### Minimum direct gap, surface energy and electron affinity of films that contain platinum

The table below lists the minimum direct gap, surface energy and electron affinity of 7 films that contain platinum, all calculated with r2SCAN in the unnamed plane-wave code.

```
crystal            crystal structure    film  minimum direct gap (eV)  surface energy (J/m²)  electron affinity (eV)
K2PtC2(11-20)                  P-3m1   5.1 Å                     1.11                   0.34                    0.36
Cs2PtH3F3(110)                  Fmm2   6.2 Å                     3.22                   0.17                    2.47
YPtSb(110)              half-Heusler   4.6 Å                     0.24                   1.18                    3.23
Ca2PtO4(100)                    Pbam   8.6 Å                     0.76                   2.03                    3.69
TiPtGe(110)             half-Heusler   4.2 Å                     0.41                   1.96                    4.09
Ti2Pt2SiGe(11-20)                R3m  10.4 Å                     0.21                   2.20                    4.12
PtSbAs(001)                    P2_13  12.4 Å                     0.16                   1.00                    4.80
```

Sorted from the largest minimum direct gap to the smallest minimum direct gap, the list starts with Cs2PtH3F3(110) at 3.22 eV and ends with PtSbAs(001) at 0.16 eV. A smaller minimum direct gap is usually found in the crystals with a larger electron affinity, although not in every case. Compare Cs2PtH3F3(110) with K2PtC2(11-20). Although Cs2PtH3F3(110) has a larger electron affinity (2.47 eV versus 0.36 eV), its minimum direct gap is larger (3.22 eV versus 1.11 eV).